Below are the density of states near the Fermi level, change in volume per atom and substitution energy of 14 bismuth-doped crystals. All values were calculated at the PBEsol level with the unnamed code.

| crystal | crystal structure | defect | DOS within 0.4 eV of the Fermi level (states/eV per atom) | change in volume (%) | substitution energy (eV) |
|---|---|---|---|---|---|
| NiCu2SnSe4 | I-4 | Bi-doped, cell of 32 atoms | 0.611 | 0.912 | 0.7 |
| Si2GeSnC2 | I-4m2 | Bi-doped, cell of 30 atoms | 0.174 | 2.358 | 2.2 |
| TiTaNb2N4 | P3m1 | Bi-doped, cell of 32 atoms | 0.321 | 2.999 | 7.2 |
| W2B | I4/mcm | Bi-doped, cell of 24 atoms | 0.511 | 2.495 | 5.1 |
| MoN | P6_3mc | Bi-doped, cell of 32 atoms | 0.455 | 3.862 | 6.6 |
| ZrCo2Si2 | I4/mmm | Bi-doped, cell of 25 atoms | 0.599 | 2.645 | 4.5 |
| Mg2Pd3Si | R-3m | Bi-doped, cell of 24 atoms | 0.288 | 4.770 | 1.8 |
| Ge3Sn | P3m1 | Bi-doped, cell of 36 atoms | 0.171 | 2.217 | 0.9 |
| Zr2Ti3N5 | R-3m | Bi-doped, cell of 40 atoms | 0.379 | 1.958 | 8.0 |
| HfTaCN | Cm | Bi-doped, cell of 24 atoms | 0.286 | 3.292 | 7.6 |
| Si3Sn | P2_1/m | Bi-doped, cell of 32 atoms | 0.241 | 0.697 | 0.8 |
| Ti | P6/mmm | Bi-doped, cell of 36 atoms | 1.197 | 1.550 | 0.2 |
| Ag4TeSe5 | I4/m | Bi-doped, cell of 30 atoms | 0.416 | 1.889 | 0.4 |
| Nb2WCN2 | Amm2 | Bi-doped, cell of 30 atoms | 0.178 | 2.646 | 6.6 |

The density of states near the Fermi level ranges from 0.171 states/eV per atom for Bi-doped Ge3Sn to 1.197 states/eV per atom for Bi-doped Ti. In this set of crystals, the density of states near the Fermi level and the substitution energy do not appear to be related in any clear way.

For Bi-doped Mg2Pd3Si the density of states near the Fermi level is 0.288 states/eV per atom, and for Bi-doped HfTaCN it is 0.286 states/eV per atom, so the two are close. Their substitution energies, however, are 1.8 eV and 7.6 eV. Averaged over the 3 crystals that contain titanium, the density of states near the Fermi level is 0.632 states/eV per atom. For the rest of the table the mean is 0.357 states/eV per atom.

The defects are neutral, and their energies refer to atoms exchanged with the pure elements.